## Volumes per atom of crystals with the rock-salt structure

With PBE in VASP, the volumes per atom were calculated for 9 crystals with the rock-salt structure. The table collects the results. No calculation is needed for the mean atomic mass, which follows from the formula alone. PBE usually gives volumes slightly larger than measured, and so densities slightly too low.

| crystal | mean atomic mass (u) | volume per atom (Å³) |
|---|---|---|
| TaBi | 195 | 24.77 |
| GeSn | 96 | 24.42 |
| AgAs | 91 | 20.17 |
| YBe | 49 | 23.02 |
| ZrF | 55 | 14.87 |
| GaCu | 67 | 16.54 |
| YN | 51 | 14.75 |
| TiB | 29 | 11.64 |
| RhGe | 88 | 16.24 |

Across the table, a larger volume per atom is mostly found in crystals whose mean atomic mass is higher. One exception is RhGe: its mean atomic mass is higher than that of YBe (88 u against 49 u), yet its volume per atom is smaller, at 16.24 Å³ against 23.02 Å³. The largest volume per atom in the table belongs to TaBi, at 24.77 Å³, and the smallest to TiB, at 11.64 Å³.